**Films with (100) faces: calculated work function and maximum atomic spin moment**

Covered here: 9 films with (100) faces, each with its work function and maximum atomic spin moment as calculated by AM05 in SIESTA. Before the calculations, each structure was relaxed with PBEsol.

```
crystal,crystal structure,film,work function (eV),max. spin moment of an atom (μB)
NbMnO4(100),I-4m2,7.8 Å,5.215,3.7
Ta2FeO6(100),P4_2/mnm,9.6 Å,4.955,3.6
CoCu(100),C2/m,8.1 Å,4.783,1.6
RbMnTe2(100),I-4m2,4.3 Å,4.222,4.1
Fe3Ni2(100),C2/m,5.7 Å,4.183,2.7
LaFeGe3(100),I4mm,4.3 Å,3.804,2.3
Fe4Ni(100),C2/m,5.7 Å,3.799,3.0
LaMnSi(100),P4/nmm,8.0 Å,2.468,1.2
Ba2Mn2Se2OF2(100),I4/mmm,6.4 Å,2.268,4.3
```

At 5.215 eV, the work function of NbMnO4(100) is the largest listed. Ba2Mn2Se2OF2(100) sits at the other end with 2.268 eV. No clear relation between maximum atomic spin moment and work function appears in this table.